## Density of states near the Fermi level, work function and mean nearest-neighbour distance for a set of films with (001) faces that contain germanium

The table lists the density of states near the Fermi level, work function and mean nearest-neighbour distance of 15 films with (001) faces that contain germanium. All values were calculated with PBEsol in the unnamed plane-wave code.

```
crystal,crystal structure,film,DOS within 0.2 eV of the Fermi level (states/eV per atom),work function (eV),mean nearest-neighbour distance (Å)
ThGe2(001),Cmcm,7.9 Å,0.393,3.70,2.711
Th3Sc2Ge10(001),–,"10 Å, Sc at the surface",0.519,3.89,2.686
TaSiGe(001),–,"8 Å, Ge at the surface",0.541,4.11,2.645
Ta2NbSi2Ge4(001),–,"13 Å, Ge at the surface",0.679,4.38,2.610
MoSiGe(001),–,"8 Å, Ge at the surface",0.578,4.47,2.596
YGe3(001),Cmcm,3.9 Å,0.383,4.29,2.575
PdGe(001),Pnma,12.4 Å,0.434,4.53,2.485
Pt4SiGe2Sn(001),–,"11 Å, Sn at the surface",0.262,4.37,2.464
RhGe(001),Pnma,16.1 Å,0.425,4.63,2.445
HfCo4Ge6(001),I-42m,4.3 Å,0.610,4.97,2.382
NiRuGe2(001),P2_1,9.5 Å,0.593,4.57,2.382
CoNi2PtSi2Ge2(001),–,"9 Å, Pt at the surface",0.465,4.70,2.355
CoNi2IrSi2Ge2(001),–,"9 Å, Ir at the surface",0.338,4.61,2.328
CoNiSiGe(001),–,"9 Å, Co at the surface",0.459,4.54,2.310
Ni4SiGe3(001),–,"12 Å, Si at the surface",0.427,4.39,2.300
```

The table showed no evident trend linking the work function to the density of states near the Fermi level. The density of states near the Fermi level was highest for Ta2NbSi2Ge4(001) and lowest for Pt4SiGe2Sn(001), with values of 0.679 states/eV per atom and 0.262 states/eV per atom.